Below are the transverse speed of sound and minimum optical phonon frequency of 16 crystals of three elements, obtained from PBEsol calculations in VASP.

\begin{tabular}{lrrr}
\hline
crystal & structure & transverse speed of sound (km/s) & min. optical phonon at Γ (cm⁻¹) \\
\hline
AlCuPt & Imm2 & 2.359 & 124 \\
Al3Sb2As & Imm2 & 2.782 & 62 \\
Cs5Sr2Sb3 & I4/mmm & 1.433 & 23 \\
Be2HgS3 & P3m1 & 2.766 & 44 \\
CdSnS2 & P4/mmm & 2.332 & 51 \\
NaHF2 & I4/mcm & 2.857 & 100 \\
NaCoO2 & R-3m & 4.275 & 198 \\
Mg3ZnS4 & P-43m & 2.866 & 105 \\
BaAlSi & P-6m2 & 3.137 & 114 \\
Li4Br3Cl & Pm-3m & 2.452 & 29 \\
VCoSi & half-Heusler & 4.347 & 309 \\
Hg4SeS3 & Pmm2 & 1.399 & 20 \\
LiLuCu2 & Heusler & 0.622 & 91 \\
Sc4AlN5 & C2/m & 6.062 & 207 \\
TlBiS2 & R-3m & 1.806 & 43 \\
ScInN2 & I-42d & 2.889 & 132 \\
\hline
\end{tabular}

- The minimum optical phonon frequency ranges from 20 cm⁻¹ for Hg4SeS3 to 309 cm⁻¹ for VCoSi.
- Crystals with a higher minimum optical phonon frequency tend to have a higher transverse speed of sound as well.
- The trend does not hold for LiLuCu2 relative to Li4Br3Cl. The minimum optical phonon frequency is higher for LiLuCu2 (91 cm⁻¹) than for Li4Br3Cl (29 cm⁻¹), while the transverse speed of sound is lower for LiLuCu2 (0.622 km/s) than for Li4Br3Cl (2.452 km/s).
- Comparing AlCuPt with Al3Sb2As gives a further deviation, since AlCuPt combines the higher minimum optical phonon frequency (124 cm⁻¹, against 62 cm⁻¹ for Al3Sb2As) with the lower transverse speed of sound (2.359 km/s, against 2.782 km/s).
- Splitting the table into the 5 crystals that contain sulfur and the rest gives a mean minimum optical phonon frequency of 53 cm⁻¹ for the first group and 126 cm⁻¹ for the second.